**Crystals that contain iodine: shear modulus and refractive index**

The 10 crystals that contain iodine in the table below are compared by their shear modulus and refractive index, which were computed with the unnamed code at the PBE+D3(BJ) level.

| crystal | shear modulus (GPa) | long-wavelength refractive index |
|---|---|---|
| Be2I3Br (Cm) | 5.9 | 1.9 |
| ZrHf3P4I4 (P3m1) | 24.3 | 3.4 |
| ZrHfI8 (P2) | 7.1 | 2.3 |
| LiAsI4 (C2/m) | 10.4 | 2.8 |
| Sc2I3Br3 (R3) | 9.1 | 2.2 |
| Zr3HfP4I4 (P3m1) | 24.1 | 3.5 |
| BiSbS2I2 (Pmn2_1) | 12.6 | 3.3 |
| CaPb3I8 (P-3m1) | 7.1 | 2.4 |
| Be2IBr3 (Cm) | 5.9 | 1.8 |
| CdPbI4 (P3m1) | 7.3 | 2.4 |

- In most cases, the crystals with a higher shear modulus are also the ones whose refractive index is higher, so the two properties tend to rise together.
- When Sc2I3Br3 and CaPb3I8 are compared, the tendency is reversed: Sc2I3Br3 has the higher shear modulus, 9.1 GPa against 7.1 GPa, yet its refractive index is lower, 2.2 against 2.4.
- Among the 3 crystals that contain zirconium, the shear modulus averages 18.5 GPa, whereas the other crystals average 8.3 GPa.